# Crystals of space group Cm: computed band gaps

Calculations with r2SCAN in VASP were carried out for 13 crystals of space group Cm, and the resulting band gaps are collected in the table. Unlike the other columns, the mean atomic mass is taken from the formula rather than from the calculations.

```
crystal       band gap (eV)  mean atomic mass (u)
In7Sb4As3              0.00                 108.3
Ni5Pd3B4               0.00                  54.7
Ti5SeS3                0.00                  46.1
TaNbSb2                0.00                 129.3
Si4Ge3Sn2C             0.00                  58.0
V3MoO8                 0.00                  31.4
AlIn5SbAs3P2           0.23                  84.1
CdSiO3                 0.29                  37.7
Ga2SbP                 0.35                  73.0
Cs4As3Cl3              0.57                  86.3
Zn3HgTe4               1.02                 113.4
Mg2Cd2Te3Se            1.76                  91.9
Si2GeO6                5.02                  25.0
```

The mean band gap is 1.77 eV for the 3 crystals that contain silicon and 0.39 eV for all others in the table. In this set of crystals, band gap and mean atomic mass do not appear to be related in any clear way.